Computed values for point defects in crystals that contain gallium: maximum gap near the Fermi level and distance to the site's neighbours

Here we turn to 13 point defects in crystals that contain gallium, whose maximum gap near the Fermi level and distance to the site's neighbours were calculated with PBE. All calculations were made in GPAW 26.7.0, and the table below sets out the results.

| crystal | crystal structure | defect | max. gap near the Fermi level (eV) | mean distance to neighbours (Å) |
|---|---|---|---|---|
| RbGa3 | I-4m2 | Sn-doped, cell of 24 atoms | 0.23 | 2.732 |
| GaBP2 | R3m | 14.3% Cd | 0.30 | 2.424 |
| Al2Ga3As5 | R3m | Sn-doped, cell of 30 atoms | 0.33 | 2.688 |
| Ga2Se3 | Cc | 25% Si | 0.41 | 2.380 |
| AlGaH6 | Imma | Hg-doped, cell of 32 atoms | 0.58 | 1.893 |
| GaInS3 | Cm | Sn-doped, cell of 30 atoms | 0.62 | 2.422 |
| GaAlAs2 | R3m | Te-doped, cell of 28 atoms | 0.64 | 2.724 |
| Al2GaAs3 | I-4m2 | 16.7% S | 0.87 | 2.485 |
| MnGa2S4 | I-4 | 10% Zn | 0.94 | 2.351 |
| GaAl3As4 | P-4m2 | Sn-doped, cell of 32 atoms | 0.99 | 2.693 |
| GaS | – | 5.56% As, sheet | 1.48 | 2.423 |
| GaSe | – | Si-doped, sheet, cell of 36 atoms | 1.57 | 2.402 |
| CsKGaAgF6 | F-43m | Rb-doped, cell of 40 atoms | 2.33 | 3.089 |

The largest maximum gap near the Fermi level in the table belongs to Rb-doped CsKGaAgF6 (2.33 eV), the smallest to Sn-doped RbGa3 (0.23 eV). Between the distance to the site's neighbours and the maximum gap near the Fermi level no clear relation can be seen in this table. For GaBP2 with 14.3% Cd the distance to the site's neighbours is 2.424 Å, for Si-doped GaSe it is 2.402 Å, hardly different. The maximum gap near the Fermi level of the two, 0.30 eV and 1.57 eV, differs clearly.